This table collects calculated density, density of states near the Fermi level and lattice parameter a for 6 crystals with the rock-salt structure, obtained with PBE+D3 in VASP.

```
crystal  density (g/cm³)  DOS within 0.2 eV of the Fermi level (states/eV per atom)  a (Å)
BP                  3.52                                                       0.38   4.29
LaS                 5.74                                                       0.56   5.83
LaSb                6.31                                                       0.14   6.50
InTe                6.65                                                       0.49   6.23
LaTe                6.65                                                       0.70   6.43
InAu               11.48                                                       0.35   5.65
```

- Of all entries, LaSb has the largest lattice parameter a (6.50 Å) and BP the smallest lattice parameter a (4.29 Å).
- The table shows no clear relation between the density and the lattice parameter a.
- The 3 crystals that contain lanthanum have a mean lattice parameter a of 6.25 Å. The others have a mean lattice parameter a of 5.39 Å.